Mean nearest-neighbour distance, work function and density of states near the Fermi level across films with (010) faces

What we had here were 9 films with (010) faces, and for each of them we calculated the mean nearest-neighbour distance, work function and density of states near the Fermi level with r2SCAN, using the unnamed code.

| crystal | crystal structure | film | mean nearest-neighbour distance (Å) | work function (eV) | DOS within 0.2 eV of the Fermi level (states/eV per atom) |
|---|---|---|---|---|---|
| TiCoMo(010) | Ima2 | 8.8 Å | 2.445 | 3.598 | 1.143 |
| WMo(010) | Imma | 6.7 Å | 2.672 | 4.802 | 0.846 |
| Th3LuSi2Ge2(010) | – | 12 Å, Lu at the surface | 2.846 | 3.691 | 0.710 |
| TiWO4(010) | Cmmm | 10.3 Å | 1.931 | 4.551 | 0.667 |
| TaNb2CN2(010) | Imm2 | 6.6 Å | 2.134 | 2.986 | 0.488 |
| NbWO4(010) | Cmmm | 14.1 Å | 1.960 | 4.920 | 0.434 |
| TiSi(010) | Cmmm | 4.1 Å | 2.614 | 3.645 | 0.398 |
| AuPdSn8(010) | – | 12 Å, Sn at the surface | 2.796 | 4.136 | 0.389 |
| Ta3CN2(010) | Cm | 8.9 Å | 2.133 | 4.581 | 0.380 |

For density of states near the Fermi level, the range ran from 0.380 states/eV per atom for Ta3CN2(010) up to 1.143 states/eV per atom for TiCoMo(010). The densities of states near the Fermi level and work functions in the table did not line up in any clear way.